Crystals of space group P3m1 that contain silver: calculated density of states near the Fermi level and maximum atomic spin moment

Calculated values of the density of states near the Fermi level and maximum atomic spin moment for 6 crystals of space group P3m1 that contain silver are summarized below. The calculations used PBE as implemented in FLEUR MaX-R8.1. The column for the mean atomic mass is derived from the formula rather than from the calculations.

```
crystal   DOS within 0.2 eV of the Fermi level (states/eV per atom)  mean atomic mass (u)  max. spin moment of an atom (μB)
CuAgPtIr                                                       1.18                 139.7                             0.000
NiAg2Pt                                                        1.00                 117.4                             0.714
AlNi2Ag                                                        0.97                  63.1                             0.391
CoCuAgIr                                                       0.92                 105.6                             1.867
InCoAgPd                                                       0.86                  97.0                             1.553
CoCu5Ag2                                                       0.49                  74.1                             1.781
```

Of all entries, CoCuAgIr shows the largest maximum atomic spin moment and CuAgPtIr the smallest, at 1.867 μB and 0.000 μB respectively. The maximum atomic spin moment and the density of states near the Fermi level broadly move in opposite directions: a larger maximum atomic spin moment usually goes with a lower density of states near the Fermi level. An example that departs from the trend is NiAg2Pt. Its maximum atomic spin moment of 0.714 μB lies above the 0.391 μB of AlNi2Ag, yet its density of states near the Fermi level is higher: 1.00 states/eV per atom against 0.97 states/eV per atom. The 3 crystals that contain cobalt have a mean maximum atomic spin moment of 1.734 μB, the others one of 0.368 μB.